**Calculated density of states near the Fermi level, surface energy, mean nearest-neighbour distance and work function for films with (001) faces**

Below are 11 films with (001) faces. For each, the density of states near the Fermi level, surface energy, mean nearest-neighbour distance and work function are given. The values come from PBE calculations in SIESTA.

| crystal | crystal structure | film | DOS within 0.2 eV of the Fermi level (states/eV per atom) | surface energy (J/m²) | mean nearest-neighbour distance (Å) | work function (eV) |
|---|---|---|---|---|---|---|
| TaW2(001) | Fmmm | 20.2 Å | 0.56 | 3.4 | 2.75 | 4.44 |
| Ni4W(001) | I4/m | 5.3 Å | 1.11 | 3.1 | 2.47 | 4.27 |
| TiCu(001) | P4/nmm | 5.9 Å | 2.38 | 2.9 | 2.59 | 3.15 |
| VNi2(001) | Immm | 15.0 Å | 1.14 | 2.9 | 2.51 | 4.51 |
| Ni(001) | fcc | 10.5 Å | 1.69 | 2.6 | 2.46 | 4.44 |
| CoCu2(001) | I4/mmm | 22.0 Å | 0.83 | 1.8 | 2.49 | 4.47 |
| Cu(001) | fcc | 5.3 Å | 0.31 | 1.8 | 2.54 | 4.54 |
| NiSi(001) | P2_13 | 6.7 Å | 0.39 | 1.1 | 2.33 | 4.50 |
| MgZn(001) | C2/m | 13.8 Å | 0.34 | 1.0 | 2.76 | 3.14 |
| CaSi(001) | Cmcm | 7.7 Å | 0.49 | 0.9 | 2.76 | 3.08 |
| Na(001) | Pm-3n | 4.1 Å | 0.98 | 0.3 | 3.29 | 1.64 |

Cu(001) has the largest work function in the table, 4.54 eV. Na(001) has the smallest work function, 1.64 eV. As a rule, the mean nearest-neighbour distance is smaller where the work function is larger. The rule is not strict.

Not every pair fits. For Cu(001) the work function is 4.54 eV and the mean nearest-neighbour distance is 2.54 Å. For Ni(001) they are 4.44 eV and 2.46 Å. The mean nearest-neighbour distance of Cu(001) is larger, although its work function is larger. Split the table. The 4 crystals that contain nickel average 4.43 eV in work function. The others average 3.49 eV.